This table collects calculated elastic constant C11 and elastic constant C12 for 8 crystals of space group I4/mmm. The method throughout is PET-OMat-S+D3(BJ), and the program is UPET 0.3.1.

<table>
<tr><th>crystal</th><th>C11 (GPa)</th><th>C12 (GPa)</th></tr>
<tr><td>Cs5Sr2Bi3</td><td>24</td><td>9.34</td></tr>
<tr><td>Y2Sc3N5</td><td>365</td><td>87.25</td></tr>
<tr><td>Sc3In2N5</td><td>376</td><td>79.05</td></tr>
<tr><td>Ba4Bi2O</td><td>68</td><td>20.14</td></tr>
<tr><td>K5Sr2As3</td><td>35</td><td>15.68</td></tr>
<tr><td>Ba4As2O</td><td>88</td><td>18.72</td></tr>
<tr><td>Sc4InN5</td><td>402</td><td>85.12</td></tr>
<tr><td>Cs5Sr2Sb3</td><td>27</td><td>11.81</td></tr>
</table>

Among these crystals the elastic constant C11 is highest for Sc4InN5 and lowest for Cs5Sr2Bi3, with values of 402 GPa and 24 GPa. The elastic constant C12 and the elastic constant C11 tend to go together here. Where the elastic constant C12 is higher, the elastic constant C11 is mostly higher as well. One exception is Y2Sc3N5. Its elastic constant C12 is higher than that of Sc3In2N5 (87.25 GPa against 79.05 GPa), yet its elastic constant C11 is lower (365 GPa against 376 GPa). Averaged over the 3 crystals that contain scandium, the elastic constant C11 is 381 GPa, compared with 48 GPa for the rest.